I calculated the minimum direct gap, formation energy, effective electron mass and effective hole mass of 19 crystals that contain sulfur with PBEsol. The program used was VASP. The results are collected in the table.

| crystal | structure | minimum direct gap (eV) | formation energy (eV/atom) | electron mass (mₑ) | hole mass (mₑ) |
|---|---|---|---|---|---|
| Sc2AlInS6 | R3 | 1.45 | -1.35 | 0.675 | 1.123 |
| Mg3ZnS4 | R-3m | 2.07 | -1.25 | 0.326 | 0.863 |
| Mg5Cd3S8 | P3m1 | 1.73 | -1.11 | 0.228 | 0.561 |
| ScCuSeS | Pmm2 | 1.59 | -1.05 | 0.964 | 1.037 |
| Mg3CdTeS3 | P3m1 | 0.89 | -1.03 | 0.204 | 0.450 |
| Mg5Zn3Se7S | R3m | 1.58 | -1.02 | 0.152 | 0.406 |
| Zn7Se2S5 | R3m | 1.39 | -0.76 | 0.144 | 0.385 |
| AlGaS3 | R-3c | 1.40 | -0.75 | 0.343 | 0.352 |
| MgCd5SeS5 | Cm | 1.20 | -0.73 | 0.136 | 0.385 |
| Zn3Be2Se4S | I-4m2 | 1.89 | -0.73 | 0.176 | 0.339 |
| Be3HgSeS3 | P3m1 | 1.14 | -0.69 | 0.291 | 0.608 |
| Li3VTe3S | R3m | 1.22 | -0.69 | 1.676 | 0.777 |
| Zn5Te2S3 | C2 | 1.48 | -0.61 | 0.125 | 0.301 |
| Cd3Se2S | Imm2 | 0.60 | -0.58 | 0.066 | 0.169 |
| AlGaAu2S4 | I-4 | 0.32 | -0.49 | 0.082 | 0.201 |
| GaCdSbS4 | I-4 | 1.33 | -0.38 | 0.495 | 0.805 |
| Tl2Au2SnS4 | Ibam | 1.14 | -0.24 | 0.378 | 0.991 |
| Ag5AsS4 | Cmc2_1 | 0.69 | -0.08 | 0.221 | 0.907 |
| CuAg3S2 | Ibam | 1.33 | -0.03 | 0.240 | 0.999 |

The columns for effective hole mass and effective electron mass show a trend. The effective electron mass mostly increases as the effective hole mass increases. The trend does not hold for Ag5AsS4 and AlGaS3. Ag5AsS4 has an effective hole mass of 0.907 mₑ, while AlGaS3 has 0.352 mₑ. However, Ag5AsS4 has an effective electron mass of 0.221 mₑ, which is smaller than the 0.343 mₑ of AlGaS3. The tendency also fails for CuAg3S2 and Li3VTe3S. CuAg3S2 has an effective hole mass of 0.999 mₑ, while Li3VTe3S has 0.777 mₑ. So CuAg3S2 has the larger effective hole mass. Its effective electron mass is smaller, though, with 0.240 mₑ against 1.676 mₑ for Li3VTe3S. The table spans values of the effective hole mass from 0.169 mₑ to 1.123 mₑ. The top value is found for Sc2AlInS6. The bottom value is found for Cd3Se2S.